**Computed effective hole mass and minimum direct gap across crystals of space group P3m1**

We report the effective hole mass and minimum direct gap of 8 crystals of space group P3m1, calculated at the PBE level with ABINIT 10.8.3.

| crystal | hole mass (mₑ) | minimum direct gap (eV) |
|---|---|---|
| Ga4As3P | 0.086 | 0.42 |
| MgZn5Cd2Te8 | 0.269 | 0.88 |
| MgZn5Cd2Se8 | 0.362 | 0.87 |
| MgZn5Cd2S8 | 0.573 | 1.60 |
| ZnHgS2 | 0.171 | 0.37 |
| Si3GeC4 | 0.610 | 2.68 |
| Al3SbAs2 | 0.216 | 0.58 |
| Al5Ga2BN8 | 0.732 | 2.95 |

Effective hole masses range from 0.086 mₑ for Ga4As3P to 0.732 mₑ for Al5Ga2BN8. The data show a tendency for effective hole mass to be larger where minimum direct gap is larger. Compared with ZnHgS2, Ga4As3P has a larger minimum direct gap (0.42 eV versus 0.37 eV) and yet a smaller effective hole mass (0.086 mₑ versus 0.171 mₑ). The series MgZn5Cd2S8 0.573 mₑ, MgZn5Cd2Se8 0.362 mₑ, MgZn5Cd2Te8 0.269 mₑ shows effective hole mass dropping with every step down the group.